# Crystals of four elements: calculated effective hole mass, band gap and volume per atom

This table contains 8 crystals of four elements. Their effective hole mass, band gap and volume per atom were computed in VASP with PBE. It should be kept in mind that the mean atomic mass is given by the formula alone.

```
crystal            hole mass (mₑ)  band gap (eV)  mean atomic mass (u)  volume per atom (Å³)
GdYAl2O6 (R32)              0.953          3.130                  39.6                10.466
TiSiSn2O8 (Immm)            1.633          1.676                  36.8                10.939
ScGaSi2O7 (C2)              2.226          3.988                  25.7                11.214
KScTi2O6 (P4/mmm)           1.438          1.373                  27.6                11.564
SrPbS2O8 (Pmc2_1)           1.843          4.328                  40.6                13.660
Ca2MgZn2O5 (R3m)            0.982          1.468                  31.5                14.509
MgPb4Se4S (I4mm)            0.276          0.736                 120.1                28.061
CsRbAu2Se2 (Amm2)           0.861          1.659                 128.4                37.726
```

Of all entries, ScGaSi2O7 has the largest effective hole mass, at 2.226 mₑ, while MgPb4Se4S has the smallest, at 0.276 mₑ. A tendency is seen for the effective hole mass to rise with the band gap: a larger band gap mostly goes with a larger effective hole mass. One exception is given by GdYAl2O6, whose band gap (3.130 eV) is larger than that of KScTi2O6 (1.373 eV) while its effective hole mass (0.953 mₑ) is smaller than that of KScTi2O6 (1.438 mₑ). Measured band gaps are usually larger than those calculated with PBE.